**Mean nearest-neighbour distance, band gap and density across crystals of space group P2_1/m**

For 8 crystals of space group P2_1/m, vdW-DF-C09 calculations in SIESTA 5.4.2 yield the mean nearest-neighbour distance, band gap and density shown in the table. The calculations do not produce the mean atomic mass. The formula determines it.

```
crystal  mean nearest-neighbour distance (Å)  band gap (eV)  mean atomic mass (u)  density (g/cm³)
NaClO3                                 1.718           4.55                 21.29             2.63
MoO3                                   1.777           1.54                 35.99             4.92
MoSnO5                                 1.888           2.07                 42.09             5.67
WMoTeS3                                2.463           0.41                 83.93             7.15
WSnTeS3                                2.507           0.00                 87.72             6.46
LaYO3                                  2.282           3.90                 55.16             6.24
Ag2CO3                                 1.617           0.51                 45.96             6.35
ReWTeS3                                2.459           0.00                 98.97             8.66
```

At 2.507 Å, the mean nearest-neighbour distance of WSnTeS3 is the largest in the set. Ag2CO3 has the smallest, 1.617 Å. Crystals with a larger mean nearest-neighbour distance mostly have a higher mean atomic mass as well. One exception is MoO3 compared with Ag2CO3. Its mean nearest-neighbour distance is larger (1.777 Å against 1.617 Å), while its mean atomic mass is lower (35.99 u against 45.96 u).